Density, band gap and lattice parameter a of crystals with the antifluorite structure

Using VASP 6.6.1 and PBE, the density, band gap and lattice parameter a were calculated for 8 crystals with the antifluorite structure, as listed in the table below. Unlike the other columns, the mean atomic mass is not computed but simply read off from the formula.

```
crystal	mean atomic mass (u)	density (g/cm³)	band gap (eV)	a (Å)
Rb2S	68	2.803	2.0	7.84
Cs2S	99	3.551	1.9	8.23
Rb2Te	100	3.112	1.9	8.61
Rb2Se	83	3.100	1.8	8.12
Mg2Si	26	1.980	0.2	6.36
Ag2Te	114	7.457	0.0	6.74
Ag2Sn	111	7.924	0.0	6.54
Al2W	79	6.934	0.0	6.11
```

As a rule, the band gap and the lattice parameter a go up together here, though not in every case. Mg2Si and Ag2Te go against this: Mg2Si has a band gap of 0.2 eV and Ag2Te one of 0.0 eV, but the lattice parameter a is 6.36 Å for Mg2Si and 6.74 Å for Ag2Te, so that of Mg2Si is smaller.

The series Rb2S 2.0 eV, Rb2Se 1.8 eV, Rb2Te 1.9 eV shows no steady trend in the band gap down the group. For the 3 crystals that contain rubidium, the mean band gap is 1.9 eV, while the other crystals average 0.4 eV. Volumes calculated with PBE tend to be a little larger than measured ones, which makes the densities a little too low.